For 10 films with (110) faces, electron affinity, ionisation energy and band gap were calculated with r2SCAN+D4 using VASP and are tabulated below. The structures used here were relaxed with r2SCAN in advance.

| crystal | crystal structure | film | electron affinity (eV) | ionisation energy (eV) | band gap (eV) |
|---|---|---|---|---|---|
| HgCdTe2(110) | Pmc2_1 | 11.9 Å | 4.221 | 5.3 | 1.09 |
| SiO2(110) | rutile | 8.9 Å | 3.699 | 8.1 | 4.39 |
| ZnS(110) | zinc blende | 11.4 Å | 3.388 | 6.3 | 2.93 |
| MgO(110) | rock salt | 6.0 Å | 2.335 | 4.9 | 2.57 |
| Ca2AuN(110) | Cmcm | 6.8 Å | 2.282 | 2.5 | 0.26 |
| Li2SiO3(110) | Cmc2_1 | 4.6 Å | 2.083 | 6.8 | 4.72 |
| LaSO(110) | Cmce | 10.7 Å | 1.599 | 3.8 | 2.21 |
| NaHS(110) | P2_1/m | 8.7 Å | 1.345 | 5.3 | 3.93 |
| RbBr(110) | rock salt | 14.9 Å | 1.263 | 5.7 | 4.44 |
| KCl(110) | CsCl type | 13.2 Å | 0.727 | 5.8 | 5.12 |

At 5.12 eV, the band gap of KCl(110) is the largest band gap in the table. At 0.26 eV, that of Ca2AuN(110) is the smallest band gap. In most cases a crystal with a larger band gap also has a higher ionisation energy. KCl(110) is an exception: its band gap is larger than that of SiO2(110) (5.12 eV against 4.39 eV), yet its ionisation energy is lower (5.8 eV against 8.1 eV). The band gap hardly separates SiO2(110) (4.39 eV) from RbBr(110) (4.44 eV), while the ionisation energy does, at 8.1 eV and 5.7 eV.